We report the mean nearest-neighbour distance and surface energy of 8 films that contain nitrogen, calculated at the PBE level with the unnamed plane-wave code.

```
crystal            crystal structure    film  mean nearest-neighbour distance (Å)  surface energy (J/m²)
Y2ScInN4(100)                 I4/mmm  11.9 Å                               2.2856                  0.860
ZrHfNbN3(010)                   Imm2   4.5 Å                               2.2104                  1.346
Lu2YN3(010)                     Immm   4.8 Å                               2.2453                  1.044
AlIn4Sb3N2(11-20)                R3m   8.3 Å                               2.3916                  0.122
InN(10-10)                  wurtzite  12.4 Å                               2.1330                  1.188
ZrHfN2(010)                     C2/m   7.9 Å                               2.1722                  2.451
TaN(11-20)                   WC type   4.4 Å                               2.1185                  3.157
Ga3AlN4(010)                    C2/m   6.0 Å                               1.9532                  1.777
```

A higher surface energy is, for the most part, accompanied by a smaller mean nearest-neighbour distance. One exception is ZrHfNbN3(010) relative to InN(10-10). The surface energy is 1.346 J/m² for ZrHfNbN3(010) and 1.188 J/m² for InN(10-10), but the mean nearest-neighbour distance of ZrHfNbN3(010), 2.2104 Å, is larger than the 2.1330 Å of InN(10-10). Of the crystals considered, AlIn4Sb3N2(11-20) has the largest mean nearest-neighbour distance, at 2.3916 Å, whereas Ga3AlN4(010) has the smallest, at 1.9532 Å.